**Effective electron mass, formation energy, effective hole mass and volume per atom in a set of crystals of space group C2**

All values in the table are calculated results: the effective electron mass, formation energy, effective hole mass and volume per atom of 15 crystals of space group C2, obtained with HSE06 in VASP 6.6.1.

| crystal | electron mass (mₑ) | formation energy (eV/atom) | hole mass (mₑ) | volume per atom (Å³) |
|---|---|---|---|---|
| Cd2Cu3AgI8 | 0.273 | -0.6026 | 0.633 | 35.7 |
| In2Ag2TeSe3 | 0.093 | -0.5154 | 0.241 | 29.7 |
| Li2Ga2TeSe3 | 0.258 | -0.9667 | 0.456 | 24.9 |
| ZnSiSbAs | 0.121 | -0.1336 | 0.265 | 24.5 |
| Zn4Ge2SnPbAs8 | 0.041 | -0.2163 | 0.095 | 24.2 |
| CdAg2SiSe2S2 | 0.182 | -0.5094 | 1.002 | 24.1 |
| Ga2Au2TeS3 | 0.167 | -0.4077 | 0.447 | 23.7 |
| Li2Ga2TeS3 | 0.338 | -1.0195 | 0.612 | 22.2 |
| Zn2Ge2SbP3 | 0.148 | -0.1780 | 0.219 | 22.0 |
| Zn4SiSn3P8 | 0.376 | -0.2693 | 0.237 | 21.8 |
| AlGa3Ag4S8 | 0.204 | -0.6939 | 0.644 | 21.6 |
| Ga2Cu2TeS3 | 0.175 | -0.6087 | 0.396 | 20.9 |
| Zn4Si3SnP8 | 0.375 | -0.3339 | 0.337 | 19.9 |
| MgBe3Ge4P8 | 0.613 | -0.3093 | 0.318 | 18.5 |
| Li2Ga2TeO3 | 0.350 | -1.6709 | 1.357 | 17.3 |

Of all the crystals in the table, ZnSiSbAs has the highest formation energy (-0.1336 eV/atom) and Li2Ga2TeO3 the lowest (-1.6709 eV/atom). In general, the effective hole mass goes down as the formation energy goes up, although not in every case. One case that goes against this is CdAg2SiSe2S2 compared with Li2Ga2TeSe3. With a formation energy of -0.5094 eV/atom against -0.9667 eV/atom, CdAg2SiSe2S2 has the higher formation energy, but its effective hole mass of 1.002 mₑ is larger than the 0.456 mₑ of Li2Ga2TeSe3. If we only looked at the formation energy, In2Ag2TeSe3 and CdAg2SiSe2S2 would seem alike (-0.5154 eV/atom and -0.5094 eV/atom), but the effective hole mass separates them clearly (0.241 mₑ against 1.002 mₑ). The 3 crystals that contain lithium have a mean formation energy of -1.2190 eV/atom, compared with -0.3982 eV/atom for the others.